# Data for point defects in crystals that contain carbon: calculated distance to the site's neighbours and maximum gap near the Fermi level

Listed here are 10 point defects in crystals that contain carbon with their distance to the site's neighbours and maximum gap near the Fermi level. These are calculated values, obtained with PBE in GPAW 26.7.0, not measurements.

| crystal | crystal structure | defect | mean distance to neighbours (Å) | max. gap near the Fermi level (eV) |
|---|---|---|---|---|
| AlAuC2N4 | C2/m | 25% B | 1.34 | 2.151 |
| SrC2 | I4/mmm | Ba-doped, cell of 24 atoms | 3.02 | 1.705 |
| Cs4PdPtC4 | P-3m1 | 8.33% Ba | 3.73 | 1.424 |
| Si2GeC3 | P3m1 | 25% Al | 2.01 | 1.317 |
| Si6GeC5 | P31m | B-doped, cell of 36 atoms | 1.96 | 1.142 |
| TiSiC2 | P3m1 | Sb-doped, cell of 32 atoms | 2.11 | 0.994 |
| Ti2Si3C5 | P3m1 | Sc-doped, cell of 30 atoms | 2.16 | 0.874 |
| SiSnC2 | P3m1 | 25% Ga | 2.08 | 0.824 |
| C | – | 3.12% P, sheet | 1.76 | 0.423 |
| Si3SnC4 | P3m1 | B-doped, cell of 32 atoms | 2.07 | 0.394 |

The largest distance to the site's neighbours in the table belongs to Cs4PdPtC4 with 8.33% Ba (3.73 Å). The smallest distance to the site's neighbours belongs to AlAuC2N4 with 25% B (1.34 Å). For these crystals the distance to the site's neighbours and the maximum gap near the Fermi level appear unrelated, at least in any way that is clear from the table.